Films with (111) faces that contain silicon: ionisation energy, electron affinity and minimum direct gap

The table below lists the ionisation energy, electron affinity and minimum direct gap of 8 films with (111) faces that contain silicon, calculated with PBEsol in GPAW.

| crystal | crystal structure | film | ionisation energy (eV) | electron affinity (eV) | minimum direct gap (eV) |
|---|---|---|---|---|---|
| Si4H(111) | – | 13 Å, H-capped, H at the surface | 4.718 | 3.9 | 1.7 |
| Si4F(111) | – | 13 Å, H-capped, F at the surface | 6.558 | 5.9 | 1.4 |
| Si3Br(111) | – | 9 Å, H-capped, Br at the surface | 5.294 | 4.5 | 1.4 |
| Si(111) | diamond | 12.5 Å, H-capped | 4.731 | 3.9 | 1.7 |
| Mg2Si(111) | – | 15 Å, Mg at the surface | 3.323 | 2.9 | 1.2 |
| Si4Br(111) | – | 13 Å, H-capped, Br at the surface | 5.291 | 4.6 | 1.5 |
| Mg3BeSi2(111) | – | 15 Å, Be at the surface | 4.803 | 4.6 | 0.9 |
| Si3Cl(111) | – | 9 Å, H-capped, Cl at the surface | 5.675 | 4.9 | 1.5 |

Comparing the columns for minimum direct gap and electron affinity reveals no consistent trend.